### Point defects in crystals that contain niobium: defect formation energy and density of states near the Fermi level

The table below lists the defect formation energy and density of states near the Fermi level of 8 point defects in crystals that contain niobium. All values were calculated with PBE in VASP 6.6.1.

```
crystal  crystal structure                                                                       defect  defect formation energy (eV)  DOS within 0.4 eV of the Fermi level (states/eV per atom)
Ta2NbN3                P-6                                   Ta vacancy (6-fold site), cell of 35 atoms                          3.84                                                      0.206
Nb3Os                Pm-3n                                                 Os vacancy, cell of 31 atoms                          3.35                                                      0.797
Nb3Si                Pm-3n                                                 Si vacancy, cell of 31 atoms                          3.11                                                      1.107
NbAlMoC              P-6m2                                                 Mo vacancy, cell of 31 atoms                          2.03                                                      0.406
ZrNbN2               P-6m2                                                 Zr vacancy, cell of 35 atoms                          1.71                                                      0.313
TaNb2C3              P-3m1                          C vacancy (next to 3 Nb and 3 Ta), cell of 23 atoms                          0.49                                                      0.382
TaNbC2                R-3m                          C vacancy (next to 3 Nb and 3 Ta), cell of 31 atoms                          0.40                                                      0.360
NbW2                I4/mmm  W-on-Nb antisite, −1.6% biaxial strain in the (001) plane, cell of 27 atoms                          0.13                                                      0.422
```

The density of states near the Fermi level ranges from 0.206 states/eV per atom for the Ta vacancy in Ta2NbN3 to 1.107 states/eV per atom for the Si vacancy in Nb3Si. The density of states near the Fermi level does not follow the defect formation energy in any evident way.